This page gathers mean nearest-neighbour distance and surface energy for 8 films that contain selenium. None of these numbers are measured. They come from PET-OMat-S calculations run in UPET.

```
crystal,crystal structure,film,mean nearest-neighbour distance (Å),surface energy (J/m²)
Zn5SeS4(11-20),R3m,5.7 Å,2.310,0.389
Zn2SeS(11-20),R3m,7.9 Å,2.338,0.325
InCuSeS(010),Cc,4.0 Å,2.360,0.286
Zn4CdSe5(11-20),R3m,4.1 Å,2.424,0.212
Li4SeS(11-20),R-3m,10.4 Å,2.448,0.447
Fe2TeSe(11-20),P-6m2,8.0 Å,2.490,0.152
ZnHgSe2(11-20),P3m1,8.5 Å,2.495,0.119
GaSe(11-20),NiAs type,7.7 Å,2.589,-0.057
```

If you compare pairs of crystals, the one with the higher surface energy mostly has the smaller mean nearest-neighbour distance. Not every pair follows this. For Li4SeS(11-20) the surface energy is 0.447 J/m² and the mean nearest-neighbour distance is 2.448 Å. For Zn2SeS(11-20) they are 0.325 J/m² and 2.338 Å. So the higher surface energy here comes with the larger mean nearest-neighbour distance.